Table of calculated elastic constant C44, transverse speed of sound and minimum optical phonon frequency for crystals of space group P3m1

Calculations with PET-OMat-S, carried out in UPET, provided the elastic constant C44, transverse speed of sound and minimum optical phonon frequency of the 14 crystals of space group P3m1 given in the table.

\begin{tabular}{lrrr}
\hline
crystal & C44 (GPa) & transverse speed of sound (km/s) & min. optical phonon at Γ (cm⁻¹) \\
\hline
Cr2Mo2CN3 & 214.8 & 5.120 & 124.9 \\
HfNb2CN2 & 171.8 & 3.666 & 108.4 \\
ZrTiRuN3 & 126.5 & 3.817 & 73.3 \\
AlCo2Cu & 58.2 & 2.975 & 90.3 \\
AlCuRh & 50.3 & 2.760 & 93.1 \\
NiAuSnSb & 33.8 & 1.802 & 72.8 \\
TaGe2B & 31.1 & 2.093 & 101.7 \\
Ga6Sb3As2P & 29.0 & 2.496 & 31.6 \\
Al4Ir2Ru2Mo & 27.7 & 1.816 & 53.5 \\
Zn5HgSe2S4 & 24.6 & 2.337 & 26.4 \\
AlGaBi2 & 16.7 & 1.777 & 29.2 \\
ScAgS2 & 14.7 & 2.235 & 45.5 \\
ZnHg2Te2S & 13.8 & 1.287 & 17.7 \\
Hg6Se5S & 13.2 & 1.410 & 17.1 \\
\hline
\end{tabular}

The transverse speed of sound ranges from 1.287 km/s for ZnHg2Te2S to 5.120 km/s for Cr2Mo2CN3. Where the elastic constant C44 is higher, the transverse speed of sound is mostly higher too. This trend is not followed by NiAuSnSb and Zn5HgSe2S4. For NiAuSnSb, the elastic constant C44 is 33.8 GPa and the transverse speed of sound is 1.802 km/s, while for Zn5HgSe2S4 they are 24.6 GPa and 2.337 km/s. Thus the elastic constant C44 of NiAuSnSb is higher, but its transverse speed of sound is lower.